## Computed mean nearest-neighbour distance and density for crystals that contain nitrogen

Using PET-MAD-S 1.6 in UPET 0.3.1, we calculated the mean nearest-neighbour distance and density of 14 crystals that contain nitrogen, and the results are collected in the table below. The figure for mean atomic mass is no product of the calculations: the formula fixes it.

```
crystal,mean atomic mass (u),mean nearest-neighbour distance (Å),density (g/cm³)
W3Mo5N8 (P-6m2),71.5,2.154,11.815
Lu3InN4 (Cmmm),87.0,2.339,11.116
ZrHf5Al2N2 (Cm),106.6,2.364,10.555
ZrHfTiN3 (I4mm),59.9,2.187,8.840
Nb3CrN4 (Imm2),48.3,2.157,7.831
GaIn3N4 (Pm),58.8,2.063,6.766
In4AsN3 (Cm),72.0,2.230,6.535
In5As3N2 (C2),82.7,2.322,6.146
ScIn3N4 (Cm),55.7,2.136,6.030
In6SbAs3N2 (P3m1),88.6,2.414,5.980
InAlN2 (Pna2_1),42.5,1.955,5.546
SiGeSnN4 (Pm),39.4,1.816,5.058
Sc6InN7 (Immm),34.5,2.236,4.995
Mg2SiSnN4 (Pc),31.4,1.905,4.259
```

As a loose trend, the mean nearest-neighbour distance is larger in those crystals whose mean atomic mass is higher. The trend is not without exceptions. The mean atomic mass of GaIn3N4 is higher than that of Sc6InN7, 58.8 u compared with 34.5 u, but the mean nearest-neighbour distance of GaIn3N4 is smaller: 2.063 Å against 2.236 Å.